For 7 films with (101) faces we list here the surface energy, net spin moment per atom and density of states near the Fermi level, which were obtained from calculations with PBE, carried out in Quantum ESPRESSO 7.5.

| crystal | crystal structure | film | surface energy (J/m²) | net moment per atom (μB) | DOS within 0.2 eV of the Fermi level (states/eV per atom) |
|---|---|---|---|---|---|
| CuRh2(101) | I4/mcm | 9.1 Å | 1.534 | 0.093 | 1.7 |
| FeNi(101) | P4/mmm | 6.2 Å | 2.143 | 1.718 | 0.9 |
| BaCo2As2(101) | I4/mmm | 7.6 Å | 0.793 | 0.002 | 0.6 |
| Ni2Pd(101) | I4/mmm | 10.3 Å | 1.869 | 0.610 | 1.8 |
| BaMn2As2(101) | I4/mmm | 3.7 Å | 0.827 | 1.355 | 0.8 |
| SrCo2As2(101) | I4/mmm | 11.3 Å | 0.883 | 0.000 | 0.7 |
| LaCo2As2(101) | I4/mmm | 11.4 Å | 0.998 | 0.182 | 0.7 |

A tendency can be seen between the two properties, in that a higher surface energy usually comes with a higher density of states near the Fermi level. Compare LaCo2As2(101) and BaMn2As2(101). Although the surface energy of LaCo2As2(101) is higher (0.998 J/m² against 0.827 J/m²), its density of states near the Fermi level (0.7 states/eV per atom) is lower than the 0.8 states/eV per atom of BaMn2As2(101). Among the 4 crystals that contain arsenic, the surface energy is 0.875 J/m² on average, while the remaining crystals give a mean of 1.849 J/m². Of the crystals listed, FeNi(101) has the highest surface energy, 2.143 J/m², and BaCo2As2(101) the lowest, at 0.793 J/m².